Films with (001) faces and their work function and surface energy

I ran PBEsol calculations in PySCF for 11 films with (001) faces. The table gives their work function and surface energy.

\begin{tabular}{lrrrr}
\hline
crystal & crystal structure & film & work function (eV) & surface energy (J/m²) \\
\hline
NbS2(001) & I4\_1/amd & 4.8 Å & 5.05 & 0.6 \\
LaS(001) & rock salt & 11.6 Å & 2.28 & 0.7 \\
GdP(001) & rock salt & 8.5 Å & 3.89 & 0.9 \\
Al2Cu(001) & P2/m & 13.2 Å & 4.39 & 1.1 \\
Al12Mo(001) & Im-3 & 3.8 Å & 4.26 & 1.4 \\
Pd(001) & fcc & 7.8 Å & 5.07 & 2.0 \\
WMo2Si6(001) & C222 & 6.6 Å & 4.30 & 2.3 \\
W2MoSi6(001) & C222 & 13.2 Å & 4.51 & 2.3 \\
Re2SiGe(001) & P2\_1 & 9.7 Å & 4.84 & 2.4 \\
Ru(001) & fcc & 3.8 Å & 4.97 & 3.7 \\
Ir(001) & fcc & 11.5 Å & 2.11 & 5.0 \\
\hline
\end{tabular}

There is no clear link between surface energy and work function among these crystals. For work function, Pd(001) is at the top with 5.07 eV. Ir(001) is at the bottom with 2.11 eV.